### Lead-doped crystals compared by change in volume per atom and distance to the site's neighbours

Below are the change in volume per atom and distance to the site's neighbours of 17 lead-doped crystals. Each value comes from a PBEsol calculation carried out in the unnamed code.

```
crystal,crystal structure,defect,change in volume (%),mean distance to neighbours (Å)
LiH,rock salt,"Pb-doped, cell of 54 atoms",7.0,2.3031
Cu3AsS4,Pmn2_1,"Pb-doped, cell of 32 atoms",4.8,2.7932
ScVO4,I4_1/a,"Pb-doped, cell of 24 atoms",4.7,2.0621
Al3Rh2Ru,P4/mmm,"Pb-doped, cell of 24 atoms",3.3,2.6657
BaYCuS3,Cmcm,"Pb-doped, cell of 36 atoms",3.2,2.6968
NbInO4,P2/c,"Pb-doped, cell of 24 atoms",2.6,2.2995
Ga2InAs3,Cm,"Pb-doped, +0.8% biaxial strain in the (10-10) plane, cell of 24 atoms",2.3,2.7233
Ti2Al2Cu2PtIr,P-4m2,"Pb-doped, cell of 32 atoms",2.1,2.7865
Ga2InN3,Cm,"Pb-doped, cell of 24 atoms",2.0,2.2276
Al4Ga3P7,R3m,"Pb-doped, cell of 42 atoms",2.0,2.6560
LiTaO3,R3c,"Pb-doped, cell of 40 atoms",1.7,2.1397
In4AsP3,Cm,"Pb-doped, cell of 32 atoms",1.6,2.7176
Si,diamond,"Pb-doped, cell of 54 atoms",1.3,2.5598
GaIn5N6,P31m,"Pb-doped, cell of 36 atoms",1.2,2.2558
NbWMo,P3m1,"Pb-doped, cell of 27 atoms",1.1,2.8306
ZnAg2SnS4,I-42m,"Pb-doped, cell of 32 atoms",0.9,2.5514
Ag2SiTe3,Cmc2_1,"Pb-doped, cell of 36 atoms",0.7,3.1572
```

At 3.1572 Å, the distance to the site's neighbours of Pb-doped Ag2SiTe3 is the largest in the table. At the other end stands Pb-doped ScVO4, whose distance to the site's neighbours of 2.0621 Å is the smallest. Sorting the crystals by distance to the site's neighbours leaves their change in volume per atom without any recognisable pattern. Among the crystals, 3 contain oxygen. Their distance to the site's neighbours averages 2.1671 Å, while that of the others averages 2.6375 Å.